Distance to the site's neighbours, maximum gap near the Fermi level and maximum atomic spin moment for a set of cadmium-doped crystals

The distance to the site's neighbours, maximum gap near the Fermi level and maximum atomic spin moment of 11 cadmium-doped crystals were computed with r2SCAN+rVV10 in the unnamed plane-wave code. The table collects the results.

```
crystal	crystal structure	defect	mean distance to neighbours (Å)	max. gap near the Fermi level (eV)	max. spin moment of an atom (μB)
LiCl	Immm	Cd-doped, +1.5% biaxial strain in the (110) plane, cell of 54 atoms	2.788	4.18	0.3
Li2O	Pnma	Cd-doped, cell of 48 atoms	2.340	3.20	0.2
ScVO4	I4_1/a	Cd-doped, cell of 24 atoms	2.282	1.43	0.7
InAlN2	P3m1	Cd-doped, +1.5% biaxial strain in the (0001) plane, cell of 36 atoms	2.202	1.16	0.2
YGaO3	P6_3cm	Cd-doped, cell of 30 atoms	2.176	3.17	0.2
ZnAl2O4	spinel	Cd-doped, cell of 56 atoms	2.170	3.95	0.1
MgAl2O4	Cmcm	Cd-doped, cell of 70 atoms	2.146	5.33	0.3
LiTaO3	R3c	Cd-doped, cell of 40 atoms	2.125	3.47	0.3
Si2N2O	Cmc2_1	Cd-doped, cell of 40 atoms	2.118	4.34	0.5
AlBN2	Pmc2_1	Cd-doped, cell of 32 atoms	2.097	3.94	0.2
LiAuF6	R-3	Cd-doped, cell of 32 atoms	2.054	1.45	0.4
```

The distance to the site's neighbours ranges from 2.054 Å for Cd-doped LiAuF6 to 2.788 Å for Cd-doped LiCl. In this set, the maximum gap near the Fermi level does not follow the distance to the site's neighbours in any clear way. Cd-doped MgAl2O4 and Cd-doped LiTaO3 have nearly the same distance to the site's neighbours, 2.146 Å and 2.125 Å. Their maximum gaps near the Fermi level differ clearly, 5.33 eV against 3.47 eV.